**Computed change in volume per atom, maximum gap near the Fermi level and distance to the site's neighbours of selected point defects in crystals that contain zirconium**

We calculated the change in volume per atom, maximum gap near the Fermi level and distance to the site's neighbours of 15 point defects in crystals that contain zirconium with PBE, using VASP. The table shows the results.

```
crystal	crystal structure	defect	change in volume (%)	max. gap near the Fermi level (eV)	mean distance to neighbours (Å)
NaZr2CoF11	C2/m	9.09% O	-2.30	2.82	1.9670
Zr3GeO8	I-42m	16.7% V	-1.72	1.92	1.8602
ZrHf3O8	I-42m	Si-doped, cell of 48 atoms	-1.07	4.08	1.6984
ZrSiC2	P3m1	Ta-doped, cell of 32 atoms	-0.89	0.61	2.0623
Li2ZrTeO6	R3	V-doped, cell of 40 atoms	-0.70	2.65	1.9173
ZrTiO4	I-4m2	Hf-doped, cell of 30 atoms	-0.30	2.20	2.0726
ZrTiSn2O6	R3m	In-doped, cell of 40 atoms	0.43	2.04	2.0999
Ba2ZrTiO6	Fm-3m	Sb-doped, cell of 40 atoms	0.43	1.18	2.1387
ZrHf2TiO8	P-42m	N-doped, cell of 24 atoms	0.68	2.81	1.8809
ZrO2	Pca2_1	6.25% F	0.81	3.71	2.2592
Ba2ZrPbO6	P4/mmm	In-doped, cell of 40 atoms	0.89	1.35	2.1693
BaZrO3	P4/mmm	5.56% Cl, +1.5% biaxial strain in the (001) plane	0.91	2.93	2.4383
Zr3HfO8	I-42m	8.33% Bi	1.56	3.00	2.2110
ZrTiPb2O6	Pmm2	8.33% P	8.70	0.94	2.7580
Li2ZrO3	C2/c	Pb-doped, cell of 36 atoms	8.87	2.78	2.5708
```

The distance to the site's neighbours of ZrTiPb2O6 with 8.33% P, 2.7580 Å, is the largest value in the table, and that of Si-doped ZrHf3O8, 1.6984 Å, is the smallest. Crystals with a larger change in volume per atom mostly have a larger distance to the site's neighbours as well. Compared with Ta-doped ZrSiC2, N-doped ZrHf2TiO8 has a larger change in volume per atom (0.68 % against -0.89 %) but a smaller distance to the site's neighbours (1.8809 Å against 2.0623 Å), which runs against the trend. Si-doped ZrHf3O8 and NaZr2CoF11 with 9.09% O form another exception: Si-doped ZrHf3O8 has the larger change in volume per atom (-1.07 % against -2.30 %), but its distance to the site's neighbours of 1.6984 Å is smaller than the 1.9670 Å of NaZr2CoF11 with 9.09% O. On average, the distance to the site's neighbours is 1.9301 Å for the 3 crystals that contain hafnium and 2.1928 Å for the rest.